The following table gives the band gaps of 7 crystals of space group I-4m2 that contain selenium. The values are results of LDA calculations carried out in VASP. The structures used here come from an earlier relaxation carried out with PBEsol. Only the mean atomic mass is not a computed value. It is given by the formula of each crystal.

| crystal | mean atomic mass (u) | band gap (eV) |
|---|---|---|
| MgPb4Te3Se2 | 139.4 | 0.37 |
| MgHg4Te3Se2 | 136.7 | 0.00 |
| MgCd4Te3Se2 | 101.5 | 0.59 |
| MgZn4Te3Se2 | 82.7 | 1.04 |
| ScInGeSe4 | 78.3 | 0.00 |
| ZnCd2SeS2 | 72.2 | 0.83 |
| ScBSe3 | 58.5 | 0.00 |

No clear relation between the band gap and the mean atomic mass appears in this table. Down the group the band gap falls at each step: MgZn4Te3Se2 1.04 eV, MgCd4Te3Se2 0.59 eV, MgHg4Te3Se2 0.00 eV.